# Films with (100) faces that contain selenium and their computed ionisation energy, electron affinity and minimum direct gap

This table covers 9 films with (100) faces that contain selenium. The columns give ionisation energy, electron affinity and minimum direct gap, calculated with LDA using CP2K. These calculations start from structures already relaxed with PBE.

| crystal | crystal structure | film | ionisation energy (eV) | electron affinity (eV) | minimum direct gap (eV) |
|---|---|---|---|---|---|
| GaInTeSe(100) | C2 | 8.4 Å | 5.102 | 4.22 | 1.06 |
| Zn4CdSe5(100) | I-4m2 | 6.2 Å | 5.695 | 4.14 | 1.56 |
| Zn3Cd2TeSe4(100) | Imm2 | 6.3 Å | 5.579 | 4.17 | 1.41 |
| Ga2SeS2(100) | Imm2 | 3.7 Å | 6.056 | 3.75 | 2.58 |
| Sn4PbSe5(100) | I4/mmm | 4.3 Å | 5.018 | 3.89 | 1.33 |
| Na3AsSe4(100) | P-42_1c | 18.6 Å | 5.569 | 5.03 | 0.54 |
| K2CdSiSe4(100) | I-4 | 3.8 Å | 5.199 | 3.76 | 1.44 |
| In2SeS(100) | Pmn2_1 | 8.2 Å | 5.785 | 4.63 | 1.16 |
| Sc2GeTe3Se(100) | Imm2 | 11.6 Å | 5.134 | 4.52 | 0.88 |

The minimum direct gap ranges from 0.54 eV for Na3AsSe4(100) to 2.58 eV for Ga2SeS2(100). On the whole, the electron affinity drops as the minimum direct gap rises. Zn4CdSe5(100) and Sn4PbSe5(100) go against the tendency. The minimum direct gap is larger for Zn4CdSe5(100), at 1.56 eV against 1.33 eV. Its electron affinity is still larger, at 4.14 eV against 3.89 eV.